This table gives minimum optical phonon frequency, maximum zone-centre phonon frequency without LO shift and mean nearest-neighbour distance for 20 crystals that contain gallium. None of these values are measured. They come from PBEsol calculations carried out in the unnamed code. Keep in mind that the mean atomic mass is taken from the formula and is not an outcome of the calculations.

```
crystal,min. optical phonon at Γ (cm⁻¹),"max. phonon at Γ, no LO shift (cm⁻¹)",mean nearest-neighbour distance (Å),mean atomic mass (u)
GaAl3As4 (Amm2),62,376.06,2.455,56.3
GaIn2SbAs2 (P3m1),33,215.25,2.613,95.2
AlGa2In3P6 (P3m1),37,431.85,2.426,58.1
Ga3InN4 (P6_3mc),101,660.87,1.974,47.5
GaIn5AsP5 (Pmm2),43,336.49,2.514,72.8
GaIn3P4 (Cm),54,351.94,2.450,67.3
Al2Ga4SbN5 (Pm),73,703.67,1.977,43.7
Ga3SbAsP (P3m1),45,341.94,2.434,72.8
Ga2Te3 (Imm2),23,223.14,2.598,104.4
Al2Ga2InSb5 (R3m),27,318.30,2.668,91.7
GaIn2As2P (I-4m2),57,311.77,2.512,80.0
Ga2Cu2Te3S (C2),60,303.60,2.388,85.2
Zn2GaAgSe4 (I-42m),45,247.26,2.447,78.0
CeGaNi2As (I4mm),41,257.88,2.498,80.4
ScGa2InSe6 (Imm2),-145,307.32,2.533,77.3
Li2GaInS4 (I-4),95,390.96,2.338,40.8
Ga5AsP3N (R3m),50,579.38,2.242,53.0
Ga3Sb2As (Imm2),54,250.95,2.520,87.9
MgGa3Ni4 (R-3m),72,324.55,2.445,58.5
Ga4In3Sb7 (R3m),22,207.53,2.693,105.4
```

The mean nearest-neighbour distance ranges from 1.974 Å for Ga3InN4 to 2.693 Å for Ga4In3Sb7. Crystals with a larger mean nearest-neighbour distance mostly have a higher mean atomic mass as well, though this is a tendency and not a strict rule. GaAl3As4 and Ga2Cu2Te3S go against this trend. GaAl3As4 has the larger mean nearest-neighbour distance of the two (2.455 Å against 2.388 Å), yet its mean atomic mass (56.3 u) is lower than that of Ga2Cu2Te3S (85.2 u).

When a negative frequency appears in the phonon table, it should not be taken literally. It marks an imaginary frequency, and that in turn means the structure is not stable as it stands.